# Point defects in crystals that contain indium: change in volume per atom and substitution energy

We calculated the change in volume per atom and substitution energy of 14 point defects in crystals that contain indium. The method was PET-OMat-S+D3(BJ), and the program was UPET.

```
crystal,crystal structure,defect,change in volume (%),substitution energy (eV)
AlGaIn2P4,P3m1,"Hg-doped, cell of 32 atoms",1.354,1.864
Ga2In2TeSe3,P3m1,"Bi-doped, cell of 32 atoms",-0.634,1.153
Ga2In2Se3S,P3m1,"Ge-doped, +1% biaxial strain in the (0001) plane, cell of 32 atoms",0.239,1.131
GaIn3Se2S2,P3m1,"Pb-doped, −3% biaxial strain in the (0001) plane, cell of 32 atoms",1.037,1.086
ScInSi2O7,C2,"Sn-doped, cell of 44 atoms",-0.378,0.930
AlGa2InO6,R3,"Sn-doped, cell of 40 atoms",0.130,0.871
GaIn3Se3S,P3m1,"Cd-doped, −1.6% biaxial strain in the (0001) plane, cell of 32 atoms",-0.399,0.671
InSe,P-6m2,"Cd-doped, cell of 32 atoms",-0.172,0.529
GaInAsP,P3m1,"Zn-doped, cell of 36 atoms",-1.477,0.144
GaIn3Te2Se2,P3m1,"I-doped, cell of 32 atoms",0.726,0.011
GaIn3Se4,P3m1,"Cl-doped, cell of 32 atoms",0.027,-0.291
InP,zinc blende,"Se-doped, cell of 32 atoms",1.065,-0.505
In2Si2O7,C2/m,"Ti-doped, cell of 44 atoms",-1.397,-3.036
GaInO3,R32,"Zr-doped, cell of 40 atoms",0.077,-4.526
```

No clear pattern connects the change in volume per atom with the substitution energy in this table. The change in volume per atom is largest for Hg-doped AlGaIn2P4 (1.354 %) and smallest for Zn-doped GaInAsP (-1.477 %).

The defects are neutral. Their energies are for atoms exchanged with the pure elements.